Table of minimum direct gaps for crystals that contain antimony

Below are calculated minimum direct gaps for 10 crystals that contain antimony. Method: PBEsol, program: SIESTA 5.4.2. All structures come from an earlier relaxation with PBE. Mean atomic mass comes from the formula alone, not from the calculations.

```
crystal,structure,mean atomic mass (u),minimum direct gap (eV)
TaSbO5,I4mm,55,1.756
Al6Sb2AsP3,C2,48,0.790
Cs2LiSbBr6,Amm2,87,0.419
BaLa3Sb3S,P-6m2,119,0.997
AlSbO4,P3_121,35,2.606
Zr2Co2SbP,R3m,76,1.056
Al3InSb2P2,Cm,63,0.955
Al4SbAs3,P-43m,57,0.718
Ca2Cd2SbAsI2,Fmm2,94,1.463
AlGaSbP,I2_12_12_1,62,0.400
```

I don't see any clear relation between mean atomic mass and minimum direct gap in this table. The minimum direct gap runs from 0.400 eV for AlGaSbP up to 2.606 eV for AlSbO4.

Keep in mind that some of these crystals exist only on paper. Calculations of this kind don't show which ones can be made.